## Results for crystals that contain niobium: densities of states near the Fermi level

The table below covers 11 crystals that contain niobium. Its columns give the densities of states near the Fermi level. None of these values was measured. They come from PBE calculations in VASP 6.6.1. The geometry of each crystal was relaxed earlier, using PBEsol. No calculation is behind the mean atomic mass. You can read it off the formula.

| crystal | structure | mean atomic mass (u) | DOS within 0.2 eV of the Fermi level (states/eV per atom) |
|---|---|---|---|
| NbRu | NiAs type | 97.0 | 0.76 |
| ScTaNb2Mn2 | Imm2 | 86.9 | 0.73 |
| Nb2Se5 | I4/mmm | 83.0 | 0.53 |
| Zr2NbRu3Si3 | Amm2 | 73.6 | 0.61 |
| Zr2Hf2NbN5 | R-3m | 70.2 | 0.31 |
| ZrNbPb2O6 | Fm-3m | 69.5 | 0.38 |
| NbCo3 | Cu3Au type | 67.4 | 0.96 |
| Ba2NbBiO6 | P4/mmm | 67.3 | 0.13 |
| NbMo3Si3Ge | Pm | 67.2 | 0.48 |
| ScNbSiGe | Pmc2_1 | 59.6 | 0.26 |
| Zr2NbC2N | P-3m1 | 52.2 | 0.27 |

The density of states near the Fermi level spans a range from 0.13 states/eV per atom for Ba2NbBiO6 to 0.96 states/eV per atom for NbCo3. Compare the mean atomic mass with the density of states near the Fermi level. On the whole, a higher mean atomic mass comes with a higher density of states near the Fermi level. Nb2Se5 and NbCo3 break the pattern. Nb2Se5 has the higher mean atomic mass, at 83.0 u against 67.4 u. Its density of states near the Fermi level, 0.53 states/eV per atom, is lower than the 0.96 states/eV per atom of NbCo3. A calculated crystal is not always a real one. Calculations of this kind do not show whether all of these can be made, and some exist only on paper.